Films with (11-20) faces: work function and density of states near the Fermi level

The table lists work function and density of states near the Fermi level for 12 films with (11-20) faces, calculated with WC in GPAW. Before the property calculations, each structure was relaxed with PBEsol.

```
crystal             crystal structure                    film  work function (eV)  DOS within 0.2 eV of the Fermi level (states/eV per atom)
CuIr(11-20)                   WC type                   5.3 Å                 5.1                                                      1.041
Ta10Ga2B3P5(11-20)                  –  8 Å, Ga at the surface                 4.8                                                      0.627
Al3Ga3Cu3Ir(11-20)                  –  8 Å, Ga at the surface                 4.7                                                      0.273
PdPtTe2(11-20)                  P-3m1                  10.5 Å                 4.7                                                      0.587
Al6Cu3Ir(11-20)                     –  8 Å, Al at the surface                 4.7                                                      0.279
MoP(11-20)                    WC type                   8.0 Å                 4.6                                                      0.887
TaP(11-20)                    WC type                  11.5 Å                 4.3                                                      0.423
TiRh(11-20)                   WC type                   7.1 Å                 4.0                                                      1.502
Hf2AsP(11-20)                P6_3/mmc                   9.2 Å                 4.0                                                      0.463
LaHg2(11-20)                        –  8 Å, Hg at the surface                 3.9                                                      0.984
ZrN(11-20)                  NiAs type                  11.1 Å                 3.7                                                      0.561
Lu2Hf3B10(11-20)                    –  8 Å, Lu at the surface                 3.3                                                      0.334
```

No crystal in the table exceeds TiRh(11-20) in density of states near the Fermi level (1.502 states/eV per atom), and none falls below Al3Ga3Cu3Ir(11-20) (0.273 states/eV per atom). Here the density of states near the Fermi level gives no clear indication of the work function.